Results for crystals that contain lutetium: elastic constant C44, Debye temperature, elastic constant C11 and elastic constant C12

This table contains elastic constant C44, Debye temperature, elastic constant C11 and elastic constant C12 of 11 crystals that contain lutetium, computed at the MACE-MPA-0 level with MACE 0.3.16.

```
crystal	structure	C44 (GPa)	elastic Debye temperature (K)	C11 (GPa)	C12 (GPa)
LaLuBiSb	R3m	42.5	197	90.8	30.8
LuZnAlPd	F-43m	14.6	163	120.4	95.0
Lu3YZr4Hf8	P-6m2	39.2	225	137.7	64.7
LuScO3	R3m	69.6	427	239.5	136.1
LuNbSiGeO8	I-4m2	80.2	545	358.1	75.6
Lu2BiP	R-3m	63.1	223	107.5	34.2
LuIn2BiO6	P-3m1	62.0	346	210.8	124.5
LuAl2BiO6	P4/mmm	128.9	559	312.3	127.7
LuZrN2	R-3m	164.9	577	430.0	105.8
LuNbSi2O8	I-4m2	82.7	592	356.2	63.9
LuAg	CsCl type	44.2	224	115.8	55.5
```

LuNbSi2O8 shows the highest Debye temperature of the table and LuZnAlPd the lowest. Crystals with a higher elastic constant C11 mostly have a higher Debye temperature as well. Not all crystals follow this pattern. For LuZnAlPd, the elastic constant C11 is 120.4 GPa and thus higher than the 107.5 GPa of Lu2BiP, while the Debye temperature of LuZnAlPd (163 K) is lower than that of Lu2BiP (223 K).